Below are the maximum zone-centre phonon frequency without LO shift, mean nearest-neighbour distance and minimum optical phonon frequency of 14 crystals of space group C2. The values come from MACE-MPA-0 calculations done in MACE 0.3.16, not from measurement.

| crystal | max. phonon at Γ, no LO shift (cm⁻¹) | mean nearest-neighbour distance (Å) | min. optical phonon at Γ (cm⁻¹) |
|---|---|---|---|
| MgSi2GeO7 | 1055 | 1.696 | -92 |
| Y3Sc3Ta2O14 | 896 | 2.053 | -91 |
| HfZnSi2O7 | 1067 | 1.714 | -29 |
| CdSi2GeO7 | 993 | 1.717 | 35 |
| Li2TaNbO6 | 725 | 2.004 | 41 |
| ZnAl2P2I2 | 437 | 2.438 | 44 |
| CaCu2GeSe2S2 | 352 | 2.371 | 52 |
| Al8Cu3Ru | 336 | 2.515 | 91 |
| Na4IrRuO6 | 474 | 2.137 | 102 |
| Al2B3As5 | 404 | 2.182 | 108 |
| CoNiCu | 256 | 2.478 | 112 |
| Co3NiCu4 | 248 | 2.507 | 112 |
| LuB3O6 | 1430 | 1.458 | 119 |
| ZrTi5C2N2 | 592 | 2.117 | 161 |

Of all entries, Al8Cu3Ru has the largest mean nearest-neighbour distance (2.515 Å), while LuB3O6 has the smallest (1.458 Å). As a rule, the mean nearest-neighbour distance tends to be smaller where the maximum zone-centre phonon frequency without LO shift is higher. An example that does not fit is Y3Sc3Ta2O14, whose maximum zone-centre phonon frequency without LO shift (896 cm⁻¹) is higher than that of Li2TaNbO6 (725 cm⁻¹), although its mean nearest-neighbour distance (2.053 Å) is larger than that of Li2TaNbO6 (2.004 Å). A negative phonon frequency in this table should be read as an imaginary frequency. Its presence means the structure, as it stands, is not a stable one.